Degree of spin polarisation near the Fermi level and formation energy of crystals that contain nickel

This page collects the calculated degree of spin polarisation near the Fermi level and formation energy of 7 crystals that contain nickel, obtained with PBEsol in GPAW. The mean atomic mass is not a calculated result but follows from the formula.

| crystal | structure | mean atomic mass (u) | degree of spin polarisation (%) | formation energy (eV/atom) |
|---|---|---|---|---|
| HfCoNiSi2 | I-4m2 | 70.5 | 6.7 | −0.80 |
| CoNiRu | P3m1 | 72.9 | 26.3 | 0.16 |
| Y2MnNiPb2 | P-4m2 | 117.6 | 43.3 | −0.30 |
| FeNi3 | Cu3Au type | 58.0 | 59.0 | −0.08 |
| NiCu | P4/nmm | 61.1 | 64.4 | 0.02 |
| MnNi | CsCl type | 56.8 | 69.4 | 0.06 |
| FeNi | CsCl type | 57.3 | 78.9 | 0.10 |

- The degree of spin polarisation near the Fermi level ranges from 6.7 % for HfCoNiSi2 to 78.9 % for FeNi.
- In most cases, a crystal with a higher degree of spin polarisation near the Fermi level has a lower mean atomic mass.
- Not all crystals follow this. Y2MnNiPb2 has a higher degree of spin polarisation near the Fermi level than HfCoNiSi2 (43.3 % against 6.7 %) but a higher mean atomic mass (117.6 u against 70.5 u).